Using MACE 0.3.16 with MACE-MPA-0+D3(BJ), the formation energy, elastic constant C33, transverse speed of sound and elastic constant C12 were calculated for 12 crystals of four elements, and the table below presents them side by side.

| crystal | structure | formation energy (eV/atom) | C33 (GPa) | transverse speed of sound (km/s) | C12 (GPa) |
|---|---|---|---|---|---|
| CuSiBiS | R3m | -0.049 | 121 | 1.841 | 50.65 |
| Ga4SbAsP2 | P-42m | -0.275 | 112 | 2.797 | 55.48 |
| Cd4Hg2SeS5 | P3m1 | -0.500 | 82 | 1.442 | 45.19 |
| LiAlCd2Te4 | I-42m | -0.508 | 43 | 1.529 | 27.55 |
| Mg2Pb3SeS4 | R3m | -0.928 | 101 | 2.137 | 38.80 |
| YSc2InN4 | R3m | -1.456 | 324 | 4.585 | 109.73 |
| MgZn3CdO5 | R3m | -1.712 | 214 | 2.551 | 89.69 |
| BaHfSb2O8 | P-3m1 | -2.235 | 88 | 1.817 | 81.26 |
| HfZn2SnO6 | R3 | -2.301 | 210 | 3.241 | 111.51 |
| Ba2Ti3PbO9 | P-3m1 | -3.047 | 335 | 3.933 | 111.11 |
| BaHfP2O8 | P-3m1 | -3.094 | 74 | 2.906 | 84.18 |
| LaYSc2O6 | P-3m1 | -3.720 | 211 | 3.592 | 114.64 |

If we order the crystals by transverse speed of sound, we see that those with a higher transverse speed of sound mostly also have a higher elastic constant C33, though not in every case. A counterexample is provided by BaHfP2O8, whose transverse speed of sound of 2.906 km/s is higher than the 1.841 km/s of CuSiBiS, while its elastic constant C33 (74 GPa) is nevertheless lower than the 121 GPa of CuSiBiS. Ba2Ti3PbO9 stands out with an elastic constant C33 of 335 GPa, the highest in the table, while the elastic constant C33 of LiAlCd2Te4, at 43 GPa, is the lowest.